### A survey of point defects in crystals that contain oxygen by calculated density of states near the Fermi level and maximum shift of a host atom

For 8 point defects in crystals that contain oxygen, the density of states near the Fermi level and maximum shift of a host atom listed here were calculated with PBEsol, using Quantum ESPRESSO.

| crystal | crystal structure | defect | DOS within 0.4 eV of the Fermi level (states/eV per atom) | max. shift of a host atom (Å) |
|---|---|---|---|---|
| Ga2CO | P3m1 | Ga vacancy (next to 1 C and 3 O), cell of 35 atoms | 0.15 | 1.0 |
| HfWO5 | Pm | W interstitial, cell of 29 atoms | 0.30 | 0.7 |
| CrO2 | P4_2/mnm | O interstitial, cell of 25 atoms | 0.33 | 0.5 |
| TaNb2VO8 | Cmm2 | O vacancy (site 4 of 4), cell of 23 atoms | 0.45 | 0.2 |
| Ti3NbO8 | Pmm2 | O vacancy (site 5 of 6), cell of 23 atoms | 0.43 | 0.2 |
| PtRhO4 | Cmmm | Rh vacancy, cell of 23 atoms | 0.66 | 0.1 |
| Ba2TiNbO6 | P4/mmm | O vacancy (next to 2 Nb), cell of 29 atoms | 0.32 | 0.1 |
| Zr3O | P6_322 | O interstitial, cell of 25 atoms | 0.61 | 0.0 |

Where the maximum shift of a host atom is larger, the density of states near the Fermi level is usually lower. An exception appears with the O vacancy in TaNb2VO8 and the O vacancy in Ba2TiNbO6. Although the O vacancy in TaNb2VO8 has the larger maximum shift of a host atom (0.2 Å against 0.1 Å), its density of states near the Fermi level of 0.45 states/eV per atom is higher than the 0.32 states/eV per atom of the O vacancy in Ba2TiNbO6. The maximum shift of a host atom ranges from 0.0 Å for the O interstitial in Zr3O to 1.0 Å for the Ga vacancy in Ga2CO.